Listed here are 9 germanium-doped crystals that contain silicon with their substitution energy and distance to the site's neighbours. The values were calculated with PET-OMat-S, using UPET.

| crystal | crystal structure | defect | substitution energy (eV) | mean distance to neighbours (Å) |
|---|---|---|---|---|
| MgGa2SiN4 | I-42m | Ge-doped, cell of 40 atoms | 1.0 | 1.91 |
| PdPtSi | half-Heusler | Ge-doped, cell of 24 atoms | 0.8 | 2.54 |
| CoNiSi4 | P4/nmm | Ge-doped, cell of 48 atoms | 0.6 | 2.58 |
| Sc4Ir7Si6 | Im-3m | Ge-doped, cell of 34 atoms | 0.5 | 2.58 |
| VCoSi | half-Heusler | Ge-doped, cell of 24 atoms | 0.5 | 2.38 |
| CdSiP2 | I-42d | Ge-doped, cell of 32 atoms | 0.4 | 2.35 |
| NbPt2Si3 | Pmc2_1 | Ge-doped, cell of 24 atoms | 0.4 | 2.68 |
| ZrTi3Si8 | Amm2 | Ge-doped, cell of 36 atoms | 0.3 | 2.65 |
| Zr2Si | I4/mcm | Ge-doped, cell of 24 atoms | 0.2 | 2.82 |

- The distance to the site's neighbours is largest for Ge-doped Zr2Si and smallest for Ge-doped MgGa2SiN4, the two values being 2.82 Å and 1.91 Å.
- On the whole, the substitution energy is lower where the distance to the site's neighbours is larger.
- Compared with Ge-doped CdSiP2, Ge-doped CoNiSi4 has the larger distance to the site's neighbours (2.58 Å against 2.35 Å) and yet the higher substitution energy (0.6 eV against 0.4 eV).

All defects are taken as neutral, with energies referred to exchange of atoms with the pure elements.